Calculated distance to the site's neighbours, change in volume per atom and maximum gap near the Fermi level of point defects in crystals that contain sulfur

The table below lists the distance to the site's neighbours, change in volume per atom and maximum gap near the Fermi level of 18 point defects in crystals that contain sulfur, as calculated with PBE+D3(BJ) in the unnamed code.

```
crystal      crystal structure                                                                defect  mean distance to neighbours (Å)  change in volume (%)  max. gap near the Fermi level (eV)
ZrTiS4                   P-3m1                                            Bi-doped, cell of 24 atoms                           2.6724                   4.2                                0.25
La4Te3S3                   R3m                                            Sb-doped, cell of 30 atoms                           3.1902                  -0.9                                0.29
ZrSn2SeS5                 P3m1                                                              2.86% As                           2.6765                   0.0                                0.33
GeSnSe2S2                   Pm                                            Bi-doped, cell of 24 atoms                           2.7928                   2.6                                0.40
ZrSeS                     C2/m                                                                 25% N                           2.0578                  -3.0                                0.44
Hf2Sn2Se3S5                 Cm                                             N-doped, cell of 24 atoms                           2.0637                  -3.1                                0.47
MoSeS                       Cm                                             V-doped, cell of 24 atoms                           2.4259                  -0.8                                0.48
GaInS2                     R3m                                            Pb-doped, cell of 28 atoms                           2.7081                   1.6                                0.48
SnS2                 CdI2 type                     12.5% P, −1.6% biaxial strain in the (0001) plane                           2.5819                  -5.9                                0.51
GaS                       R-3m  Ge-doped, +2.4% biaxial strain in the (0001) plane, cell of 28 atoms                           2.4801                   0.2                                0.53
HfSnS4                   P-3m1                                                              11.1% Sb                           2.6040                   0.4                                0.57
Mo4SeS7                     Cm                                                              7.14% Cl                           2.4888                  -0.1                                0.57
WMo3Se4S4                   Cm                                                               16.7% V                           2.3930                  -0.9                                0.65
WSeS                      P3m1                                                                25% As                           2.6150                  -1.4                                0.69
WMoS4                    P-6m2                                                               11.1% V                           2.3447                  -0.7                                0.78
WS2                        R3m                                            Mo-doped, cell of 48 atoms                           2.4064                  -0.1                                0.89
HfS2                 CdI2 type                                                              5.56% Cl                           2.6745                  -0.1                                1.02
AlS                     P6_3mc                                             I-doped, cell of 48 atoms                           2.7616                   1.2                                1.09
```

The largest maximum gap near the Fermi level in the table belongs to I-doped AlS, at 1.09 eV, and the smallest to Bi-doped ZrTiS4, at 0.25 eV. There is no obvious connection here between distance to the site's neighbours and maximum gap near the Fermi level. If we separate the 3 crystals that contain zirconium from the rest, we find a mean maximum gap near the Fermi level of 0.34 eV for them and of 0.63 eV for the others.